# The refractive index and minimum optical phonon frequency of crystals of space group C2/m that contain oxygen

The table below lists the refractive index and minimum optical phonon frequency of 10 crystals of space group C2/m that contain oxygen, all calculated with PBEsol in VASP 6.6.1.

```
crystal    long-wavelength refractive index  min. optical phonon at Γ (cm⁻¹)
In2Si2O7                              1.863                              107
Mg2SiGeO6                             1.911                              151
Zn2As2O7                              2.003                             -107
HfSi2GeO8                             2.042                               81
YGaO3                                 2.071                              -48
Mg2ZnCdO4                             2.090                              115
MgNb2O6                               2.110                              -79
ScInO3                                2.149                               55
Sr2BiSbO6                             2.263                               70
TiGe3O8                               2.281                              118
```

Knowing the refractive index of a crystal in this table does not allow a reliable guess at its minimum optical phonon frequency. In the table of phonon frequencies, a negative value stands for an imaginary frequency. An imaginary frequency means that the structure is not stable in this form.